Calculated mean nearest-neighbour distance, minimum optical phonon frequency and maximum zone-centre phonon frequency without LO shift of crystals that contain indium

The 10 crystals that contain indium in the following table are characterised by their mean nearest-neighbour distance, minimum optical phonon frequency and maximum zone-centre phonon frequency without LO shift, each value being the result of a calculation with MACE-MPA-0 in MACE 0.3.16.

```
crystal    structure  mean nearest-neighbour distance (Å)  min. optical phonon at Γ (cm⁻¹)  max. phonon at Γ, no LO shift (cm⁻¹)
SrInSn      P6_3/mmc                                 3.08                            32.21                                 153.1
InSbSe3         Immm                                 2.87                           -85.16                                 153.3
YInGeSe4       I-4m2                                 2.82                           -87.09                                 178.9
GaIn3As4       P-43m                                 2.58                            54.33                                 221.3
K2GaInS4         I-4                                 2.55                            52.51                                 325.9
Al2InP3        I-4m2                                 2.42                            90.74                                 427.1
YGa3InN5        Imm2                                 2.15                          -275.51                                 581.3
In5BP3N3          Cm                                 2.12                          -553.90                                 816.2
Ga2InAsN2       P3m1                                 2.11                            67.46                                 542.8
In2GeSnO7         Cm                                 1.91                            74.72                                 843.9
```

The mean nearest-neighbour distances range from 1.91 Å for In2GeSnO7 up to 3.08 Å for SrInSn. The maximum zone-centre phonon frequency without LO shift broadly moves against the mean nearest-neighbour distance, so that crystals whose mean nearest-neighbour distance is larger tend to have a maximum zone-centre phonon frequency without LO shift that is lower. A departure from this tendency is seen for YGa3InN5 and Ga2InAsN2. Of the two, YGa3InN5 has the larger mean nearest-neighbour distance, 2.15 Å compared with 2.11 Å, whereas its maximum zone-centre phonon frequency without LO shift, 581.3 cm⁻¹, is higher than the 542.8 cm⁻¹ of Ga2InAsN2.

Negative values in the phonon table are to be read as imaginary frequencies, which signal that the structure in this form does not correspond to a stable arrangement.